# Summary of elastic constant C13 and density of states near the Fermi level across crystals of space group R3m that contain carbon

Below are 7 crystals of space group R3m that contain carbon with their elastic constant C13 and density of states near the Fermi level. All values were calculated with PBE in VASP 6.6.1.

| crystal | C13 (GPa) | DOS within 0.2 eV of the Fermi level (states/eV per atom) |
|---|---|---|
| Si6SnC | 46.87 | 0.088 |
| SiSnC2 | 57.36 | 0.102 |
| Si3C | 96.98 | 0.188 |
| WSiC2 | 115.54 | 0.399 |
| Ta3C2 | 179.06 | 0.434 |
| TiCrC | 138.03 | 0.855 |
| TiVC | 110.91 | 0.889 |

On the whole, crystals with a higher elastic constant C13 also have a higher density of states near the Fermi level, though not without exceptions. Ta3C2 goes against this: its elastic constant C13 is higher than that of TiVC (179.06 GPa against 110.91 GPa), yet its density of states near the Fermi level is lower (0.434 states/eV per atom against 0.889 states/eV per atom). Of all the crystals here, Ta3C2 has the highest elastic constant C13 (179.06 GPa) and Si6SnC the lowest (46.87 GPa).